**Work function, density of states near the Fermi level and surface energy of films that contain tantalum**

The table lists work function, density of states near the Fermi level and surface energy for 11 films that contain tantalum. All values were calculated with PBEsol in Quantum ESPRESSO 7.5.

```
crystal         crystal structure    film  work function (eV)  DOS within 0.2 eV of the Fermi level (states/eV per atom)  surface energy (J/m²)
TiTaNbC3(010)                Imm2   8.8 Å                 3.8                                                       0.24                   1.75
Zr4TaC5(110)               I4/mmm   4.6 Å                 3.1                                                       0.26                   1.92
TaC(110)              zinc blende  11.9 Å                 4.2                                                       0.39                   2.48
TaWSi4(010)                  Cmmm   8.0 Å                 4.3                                                       0.39                   2.43
Ta2VC3(010)                  C2/c   9.3 Å                 4.3                                                       0.43                   3.35
TaP4(101)                  P4/mmm   5.4 Å                 4.7                                                       0.45                   0.80
TaNiSi(110)          half-Heusler   6.0 Å                 4.8                                                       0.64                   2.19
Ta2W3Mo(010)                 Cmm2   9.1 Å                 4.8                                                       0.74                   3.15
Ta5NbN6(10-10)              P-62m   4.5 Å                 4.6                                                       0.91                   3.64
TaWMo(010)                   Fmm2   6.8 Å                 4.8                                                       0.94                   3.22
Ti2TaAl3(110)                Pmmm   6.9 Å                 4.5                                                       1.02                   1.96
```

The highest density of states near the Fermi level in the table belongs to Ti2TaAl3(110), at 1.02 states/eV per atom, and the lowest to TiTaNbC3(010), at 0.24 states/eV per atom. Crystals with a higher density of states near the Fermi level mostly have a larger work function as well.

Compare Ti2TaAl3(110) with TaNiSi(110). Ti2TaAl3(110) has the higher density of states near the Fermi level, 1.02 states/eV per atom against 0.64 states/eV per atom, and still its work function of 4.5 eV is smaller than the 4.8 eV of TaNiSi(110). A mean density of states near the Fermi level of 0.33 states/eV per atom holds for the 4 crystals that contain carbon, against 0.73 states/eV per atom for the rest.